The calculated maximum gap near the Fermi level, substitution energy and distance to the site's neighbours of a set of iodine-doped crystals

Here are 11 iodine-doped crystals, each with its maximum gap near the Fermi level, substitution energy and distance to the site's neighbours as calculated using rev-vdW-DF2 in VASP.

<table>
<tr><th>crystal</th><th>crystal structure</th><th>defect</th><th>max. gap near the Fermi level (eV)</th><th>substitution energy (eV)</th><th>mean distance to neighbours (Å)</th></tr>
<tr><td>H6C6Br3N</td><td>P2_1/m</td><td>I-doped, cell of 32 atoms</td><td>3.35</td><td>0.28</td><td>2.117</td></tr>
<tr><td>Ga2SeS</td><td>R3m</td><td>I-doped, cell of 28 atoms</td><td>0.92</td><td>1.48</td><td>2.781</td></tr>
<tr><td>ZrHfS4</td><td>P-3m1</td><td>I-doped, cell of 24 atoms</td><td>0.80</td><td>0.64</td><td>2.953</td></tr>
<tr><td>GeBi2Te4</td><td>R-3m</td><td>I-doped, cell of 28 atoms</td><td>0.58</td><td>−0.04</td><td>3.249</td></tr>
<tr><td>W4TeSe6S</td><td>P3m1</td><td>I-doped, cell of 48 atoms</td><td>0.55</td><td>0.84</td><td>2.769</td></tr>
<tr><td>WMoTe2Se2</td><td>P-6m2</td><td>I-doped, cell of 24 atoms</td><td>0.49</td><td>1.53</td><td>2.800</td></tr>
<tr><td>ZrSnSeS3</td><td>P3m1</td><td>I-doped, cell of 24 atoms</td><td>0.48</td><td>−0.01</td><td>2.964</td></tr>
<tr><td>W2Te3S</td><td>P3m1</td><td>I-doped, cell of 24 atoms</td><td>0.45</td><td>1.59</td><td>2.790</td></tr>
<tr><td>ZrHf3Se5S3</td><td>Cm</td><td>I-doped, cell of 24 atoms</td><td>0.38</td><td>0.20</td><td>2.943</td></tr>
<tr><td>Ge2Sb2Te5</td><td>P-3m1</td><td>I-doped, cell of 36 atoms</td><td>0.22</td><td>−0.03</td><td>3.147</td></tr>
<tr><td>GeBi2Sb2Te7</td><td>P-3m1</td><td>I-doped, cell of 36 atoms</td><td>0.21</td><td>−0.10</td><td>3.262</td></tr>
</table>

The substitution energy spans the range from −0.10 eV for I-doped GeBi2Sb2Te7 to 1.59 eV for I-doped W2Te3S. On the whole, crystals with a larger distance to the site's neighbours have a lower substitution energy, though the rule is not strict. The trend is not without exceptions. The distance to the site's neighbours of I-doped WMoTe2Se2 is larger than that of I-doped H6C6Br3N, 2.800 Å compared with 2.117 Å, but the substitution energy of I-doped WMoTe2Se2 is higher: 1.53 eV against 0.28 eV. I-doped W4TeSe6S (2.769 Å) and I-doped W2Te3S (2.790 Å) are a near match in distance to the site's neighbours. In substitution energy, however, they stand well apart, at 0.84 eV and 1.59 eV. Those 3 crystals that contain tungsten come out at 1.32 eV for the mean substitution energy, and the remaining crystals at 0.30 eV. Each defect carries no charge, and its energy assumes that atoms are exchanged with the pure elements.